### Films that contain magnesium, calculated electron affinity and surface energy

I calculated the electron affinity and surface energy for 20 films that contain magnesium with PBEsol, using GPAW, and list the results below.

```
crystal	crystal structure	film	electron affinity (eV)	surface energy (J/m²)
Mg3HgTe3S(11-20)	P3m1	4.5 Å	3.3	0.26
MgCd2Te3(010)	Imm2	13.7 Å	4.0	0.28
Na2MgCl4(100)	Pbam	13.7 Å	2.8	0.33
MgCd2Se3(100)	I-4m2	4.3 Å	3.8	0.34
Mg2Cd3Te3Se2(010)	Cm	6.7 Å	3.7	0.37
Mg3Se2S(010)	Cmc2_1	3.6 Å	3.0	0.42
MgCdSe2(11-20)	R-3m	3.9 Å	4.1	0.47
Mg2Sn(111)	antifluorite	15.6 Å	3.2	0.51
MgSnPbSe3(11-20)	P3m1	6.2 Å	4.2	0.54
MgS2(11-20)	R-3m	7.9 Å	4.1	0.63
CaMgO4(001)	P2_1/c	5.2 Å	1.5	0.70
Sr2MgH6(10-10)	P-3m1	18.7 Å	1.2	0.74
MgF2(100)	rutile	6.9 Å	3.0	0.74
CaLi4MgSi2(11-20)	R3m	9.0 Å	3.3	0.76
MgCdF4(100)	Cmmm	3.5 Å	4.0	0.76
MgO(001)	rock salt	4.2 Å	1.9	1.01
MgGeN2(11-20)	P3m1	6.4 Å	4.0	1.24
MgZnO2(11-20)	P3m1	8.2 Å	3.6	1.24
Mg3ZnO4(010)	C2/m	6.0 Å	3.3	2.05
MgSiN2(010)	Pna2_1	12.9 Å	2.5	2.11
```

Of all entries, MgSiN2(010) shows the highest surface energy (2.11 J/m²) and Mg3HgTe3S(11-20) the lowest (0.26 J/m²). For these crystals, surface energy and electron affinity appear unrelated. Mean surface energy: 1.25 J/m² for the 4 crystals that contain oxygen, 0.66 J/m² for the rest.